Values of band gap and mean nearest-neighbour distance in films that contain oxygen

For 18 films that contain oxygen, the table reports the band gap and mean nearest-neighbour distance as calculated with r2SCAN in VASP.

```json
[
  {"crystal": "ZrSiO4(110)", "crystal structure": "I4_1/amd", "film": "9.4 Å", "band gap (eV)": 4.72, "mean nearest-neighbour distance (Å)": 1.715},
  {"crystal": "HfTiO4(001)", "crystal structure": "C2/m", "film": "6.5 Å", "band gap (eV)": 3.75, "mean nearest-neighbour distance (Å)": 1.893},
  {"crystal": "MgZn2CdO4(010)", "crystal structure": "Amm2", "film": "11.8 Å", "band gap (eV)": 0.00, "mean nearest-neighbour distance (Å)": 1.946},
  {"crystal": "MgO(110)", "crystal structure": "zinc blende", "film": "11.4 Å", "band gap (eV)": 3.53, "mean nearest-neighbour distance (Å)": 1.934},
  {"crystal": "ScTaO4(010)", "crystal structure": "P-1", "film": "15.3 Å", "band gap (eV)": 2.93, "mean nearest-neighbour distance (Å)": 1.972},
  {"crystal": "NbO(110)", "crystal structure": "Pm-3m", "film": "9.9 Å", "band gap (eV)": 0.00, "mean nearest-neighbour distance (Å)": 2.021},
  {"crystal": "ScAlO3(11-20)", "crystal structure": "R-3", "film": "5.0 Å", "band gap (eV)": 4.04, "mean nearest-neighbour distance (Å)": 1.864},
  {"crystal": "ZnO(110)", "crystal structure": "rock salt", "film": "12.1 Å", "band gap (eV)": 0.52, "mean nearest-neighbour distance (Å)": 2.066},
  {"crystal": "TaRhO4(110)", "crystal structure": "I4_1md", "film": "9.5 Å", "band gap (eV)": 0.82, "mean nearest-neighbour distance (Å)": 1.922},
  {"crystal": "CsClO3(11-20)", "crystal structure": "R3m", "film": "9.5 Å", "band gap (eV)": 5.89, "mean nearest-neighbour distance (Å)": 1.826},
  {"crystal": "Ga2O3(100)", "crystal structure": "C2/m", "film": "11.9 Å", "band gap (eV)": 2.86, "mean nearest-neighbour distance (Å)": 1.868},
  {"crystal": "HfO2(100)", "crystal structure": "P4_2/nmc", "film": "5.3 Å", "band gap (eV)": 3.10, "mean nearest-neighbour distance (Å)": 2.058},
  {"crystal": "TiO2(001)", "crystal structure": "C2/m", "film": "18.8 Å", "band gap (eV)": 2.94, "mean nearest-neighbour distance (Å)": 1.856},
  {"crystal": "Sr2CuO4(001)", "crystal structure": "I4/mmm", "film": "18.3 Å", "band gap (eV)": 0.00, "mean nearest-neighbour distance (Å)": 2.094},
  {"crystal": "Zr2HfTiO8(010)", "crystal structure": "Cmmm", "film": "3.4 Å", "band gap (eV)": 0.00, "mean nearest-neighbour distance (Å)": 1.994},
  {"crystal": "MgZnO2(11-20)", "crystal structure": "P-6m2", "film": "3.5 Å", "band gap (eV)": 1.95, "mean nearest-neighbour distance (Å)": 1.932},
  {"crystal": "ZrTiO4(100)", "crystal structure": "Pmma", "film": "7.8 Å", "band gap (eV)": 2.84, "mean nearest-neighbour distance (Å)": 1.928},
  {"crystal": "LaCO(010)", "crystal structure": "C2/m", "film": "5.9 Å", "band gap (eV)": 3.15, "mean nearest-neighbour distance (Å)": 1.947}
]
```

- The mean nearest-neighbour distance and the band gap mostly run in opposite directions: a larger mean nearest-neighbour distance usually comes with a smaller band gap.
- Compared with TaRhO4(110), HfO2(100) has a larger mean nearest-neighbour distance (2.058 Å against 1.922 Å) and still a band gap that is larger (3.10 eV against 0.82 eV).
- Likewise, MgO(110) has a larger mean nearest-neighbour distance than Ga2O3(100) (1.934 Å against 1.868 Å) and still a larger band gap (3.53 eV against 2.86 eV).
- Averaged over the 3 crystals that contain zinc, the band gap is 0.82 eV. The remaining crystals average 2.70 eV.
- Compare MgO(110) and TaRhO4(110). Their mean nearest-neighbour distances almost agree, 1.934 Å against 1.922 Å, but their band gaps differ clearly, 3.53 eV against 0.82 eV.